Table of maximum atomic spin moment, density of states near the Fermi level and work function for films that contain boron

Using VASP with LDA, we calculated the maximum atomic spin moment, density of states near the Fermi level and work function for 6 films that contain boron. The table shows what came out. Before these calculations, the structures were relaxed with a different method, PBEsol.

| crystal | crystal structure | film | max. spin moment of an atom (μB) | DOS within 0.2 eV of the Fermi level (states/eV per atom) | work function (eV) |
|---|---|---|---|---|---|
| Fe2B(101) | I4/mcm | 8.0 Å | 2.32 | 0.94 | 4.73 |
| FeNiB(110) | Fmmm | 7.1 Å | 2.61 | 0.94 | 4.93 |
| Co2B(101) | I4/mcm | 7.9 Å | 1.08 | 1.26 | 5.10 |
| FeB(001) | Pnma | 5.9 Å | 1.80 | 0.69 | 5.11 |
| MnB(001) | Pnma | 8.1 Å | 1.97 | 0.78 | 5.11 |
| FeB4(010) | Pnnm | 13.2 Å | 0.27 | 0.24 | 5.93 |

Of the crystals in the table, FeNiB(110) has the largest maximum atomic spin moment, at 2.61 μB, and FeB4(010) has the smallest maximum atomic spin moment, at 0.27 μB. As a rule of thumb for this table, the work function is smaller in crystals whose maximum atomic spin moment is larger. Not every pair fits. MnB(001) has a maximum atomic spin moment of 1.97 μB and Co2B(101) one of 1.08 μB, so the maximum atomic spin moment of MnB(001) is larger, but the work function of MnB(001) is larger: 5.11 eV, compared with 5.10 eV for Co2B(101).